### Calculated mean nearest-neighbour distance and surface energy of films with (110) faces

The table lists mean nearest-neighbour distance and surface energy for 17 films with (110) faces, calculated with PBEsol in GPAW.

| crystal | crystal structure | film | mean nearest-neighbour distance (Å) | surface energy (J/m²) |
|---|---|---|---|---|
| Cs(110) | fcc | 10.7 Å | 5.28 | 0.08 |
| Cs3I2Br(110) | P4/mmm | 12.5 Å | 3.73 | 0.13 |
| NaBi(110) | P4/mmm | 9.6 Å | 3.25 | 0.32 |
| PbTe(110) | rock salt | 6.9 Å | 3.13 | 0.51 |
| InAuSn2(110) | P4/mmm | 9.7 Å | 2.99 | 0.45 |
| CaSe(110) | rock salt | 10.4 Å | 2.87 | 0.89 |
| TeSe(110) | P4/mmm | 17.2 Å | 2.81 | 0.24 |
| InP(110) | rock salt | 9.7 Å | 2.66 | 0.77 |
| GeSnTeSe(110) | P4mm | 5.9 Å | 2.64 | 0.18 |
| CdSe(110) | zinc blende | 4.3 Å | 2.56 | 0.29 |
| NiRu(110) | P4/mmm | 5.4 Å | 2.50 | 2.94 |
| NiRu2Si2Ge(110) | P4/mmm | 8.4 Å | 2.44 | 1.31 |
| Co2NiGe(110) | Heusler | 7.9 Å | 2.40 | 1.97 |
| TlCuSe2(110) | I-42d | 4.1 Å | 2.39 | 0.31 |
| ZrTi2CN2(110) | I4mm | 4.4 Å | 2.08 | 1.71 |
| BP(110) | zinc blende | 4.8 Å | 1.92 | 2.22 |
| Si2C(110) | Imma | 5.1 Å | 1.82 | 1.27 |

Of all entries, Cs(110) shows the lowest surface energy, 0.08 J/m², and NiRu(110) the highest surface energy, 2.94 J/m². Crystals with a larger mean nearest-neighbour distance tend to have a lower surface energy. Exceptions exist, among them PbTe(110) and GeSnTeSe(110). The mean nearest-neighbour distance of PbTe(110) is larger (3.13 Å versus 2.64 Å), while its surface energy is higher (0.51 J/m² versus 0.18 J/m²). The surface energy of Co2NiGe(110), 1.97 J/m², differs clearly from that of TlCuSe2(110), 0.31 J/m², although their mean nearest-neighbour distances are close (2.40 Å and 2.39 Å).